# Computed values for films with (100) faces that contain oxygen: mean nearest-neighbour distance and surface energy

Below, the mean nearest-neighbour distance and surface energy of 8 films with (100) faces that contain oxygen are shown. These values were obtained from SevenNet-l3i5 calculations in SevenNet.

```
crystal,crystal structure,film,mean nearest-neighbour distance (Å),surface energy (J/m²)
Ba2CuO3(100),Immm,7.6 Å,2.15,0.854
Sr2HfRuO6(100),I4/m,5.7 Å,2.05,1.000
Ti2O3(100),Pnma,15.6 Å,2.01,1.323
BaTa2O6(100),Pbam,6.1 Å,2.00,0.776
ZrTiO4(100),I-4m2,7.8 Å,1.92,0.589
TiO2(100),P4_2/mnm,6.9 Å,1.88,0.736
TiSiO4(100),Cmmm,15.7 Å,1.81,0.680
Al2O3(100),C2/m,22.9 Å,1.80,0.638
```

At the top of the range in surface energy stands Ti2O3(100), with 1.323 J/m². At the bottom stands ZrTiO4(100), with 0.589 J/m². The surface energy and the mean nearest-neighbour distance tend to rise together. A higher surface energy is mostly found with a larger mean nearest-neighbour distance. Ti2O3(100) is an exception. Its surface energy is higher than that of Ba2CuO3(100) (1.323 J/m² against 0.854 J/m²). Yet its mean nearest-neighbour distance, 2.01 Å, is smaller than that of Ba2CuO3(100), 2.15 Å.